## Density, elastic constant C13, volume per atom and minimum optical phonon frequency of crystals of two elements

The table holds 10 crystals of two elements with their density, elastic constant C13, volume per atom and minimum optical phonon frequency, all calculated with SevenNet-0 using SevenNet 0.13.0.

\begin{tabular}{lrrrr}
\hline
crystal & density (g/cm³) & C13 (GPa) & volume per atom (Å³) & min. optical phonon at Γ (cm⁻¹) \\
\hline
Si3Ge (R3m) & 3.08 & 52 & 21.1 & 117.37 \\
Mg2Ag (I4/mmm) & 4.36 & 48 & 19.8 & 143.16 \\
CdSe (wurtzite) & 5.30 & 33 & 30.0 & 35.38 \\
Sn3Sb (I-42d) & 6.83 & 27 & 29.0 & 24.39 \\
MoB2 (P6\_3/mmc) & 7.04 & 217 & 9.2 & 74.49 \\
TiCd2 (P6\_3/mmc) & 7.53 & 52 & 20.0 & 13.86 \\
NbNi (WC type) & 8.56 & 121 & 14.7 & 114.76 \\
Co5Cu (P-6m2) & 9.02 & 125 & 11.0 & 41.58 \\
Pd2Si (P6\_3/mmc) & 9.25 & 139 & 14.4 & -86.24 \\
NiMo (P4/mmm) & 9.67 & 211 & 13.3 & 150.05 \\
\hline
\end{tabular}

MoB2 has the highest elastic constant C13 in the table (217 GPa), and Sn3Sb has the lowest elastic constant C13 (27 GPa). Where the volume per atom is larger, the elastic constant C13 is usually lower. The rule is not strict. Si3Ge and Mg2Ag do not fit the trend: volume per atom 21.1 Å³ against 19.8 Å³, yet elastic constant C13 52 GPa against 48 GPa, so the elastic constant C13 of Si3Ge is higher.

Negative values in this phonon table are imaginary frequencies. If a structure has one, I take it that the structure is not stable as it stands here.